# Density and mean nearest-neighbour distance for a set of crystals of the CsCl type

For 16 crystals of the CsCl type, the density and mean nearest-neighbour distance were calculated with CP2K 2026.2 at the PBE+D3 level and are given in the table. Values of the mean atomic mass follow from the composition and were not obtained from the calculations.

| crystal | density (g/cm³) | mean atomic mass (u) | mean nearest-neighbour distance (Å) |
|---|---|---|---|
| PbBi | 10.8 | 208.1 | 3.46 |
| LaHg | 9.7 | 169.8 | 3.35 |
| InAu | 12.5 | 155.9 | 3.00 |
| SrHg | 7.7 | 144.1 | 3.44 |
| RbAu | 7.0 | 141.2 | 3.52 |
| BaCd | 5.4 | 124.9 | 3.67 |
| InTe | 7.0 | 121.2 | 3.34 |
| InSn | 7.1 | 116.8 | 3.28 |
| InAg | 8.8 | 111.3 | 3.01 |
| CdAg | 9.4 | 110.1 | 2.93 |
| LiHg | 9.7 | 103.8 | 2.85 |
| LiAu | 12.1 | 102.0 | 2.63 |
| InCu | 8.6 | 89.2 | 2.82 |
| CaCd | 4.6 | 76.2 | 3.29 |
| LiAg | 6.4 | 57.4 | 2.68 |
| LiCl | 2.0 | 21.2 | 2.83 |

The mean nearest-neighbour distance is largest for BaCd (3.67 Å) and smallest for LiAu (2.63 Å). There is a tendency for the mean nearest-neighbour distance to be larger in crystals whose mean atomic mass is higher. LaHg has a higher mean atomic mass than BaCd (169.8 u against 124.9 u), but its mean nearest-neighbour distance is smaller (3.35 Å against 3.67 Å). For InCu 2.82 Å, InAg 3.01 Å, InAu 3.00 Å, where only one element changes down its group, the mean nearest-neighbour distance rises at some steps and falls at others.